Table of band gaps for crystals that contain aluminium

This table contains 8 crystals that contain aluminium with their band gaps, calculated with DD-PBE0 in the unnamed code. Crystal structures were relaxed with r2SCAN before these calculations. The mean atomic mass listed for each crystal follows directly from its formula.

\begin{tabular}{lrr}
\hline
crystal & mean atomic mass (u) & band gap (eV) \\
\hline
NbAlO4 (C2/m) & 30.6 & 5.94 \\
NaAlS2 (I-42d) & 28.5 & 5.58 \\
LiAlS2 (I-42d) & 24.5 & 5.29 \\
Al2Se2S (Imm2) & 48.8 & 3.65 \\
AlGaSe5 (I-4) & 70.2 & 2.29 \\
AlCuSe2 (I-42d) & 62.1 & 2.10 \\
AlAuS2 (I-42d) & 72.0 & 1.86 \\
AlGaTe5 (I-4) & 105.0 & 1.68 \\
\hline
\end{tabular}

In most cases, the larger the band gap, the lower the mean atomic mass. One exception: band gap is 5.94 eV for NbAlO4 and 5.29 eV for LiAlS2, while mean atomic mass is 30.6 u for NbAlO4 and 24.5 u for LiAlS2, so the mean atomic mass of NbAlO4 is higher despite its larger band gap. Among the crystals listed, band gap is largest for NbAlO4 and smallest for AlGaTe5, with 5.94 eV and 1.68 eV respectively.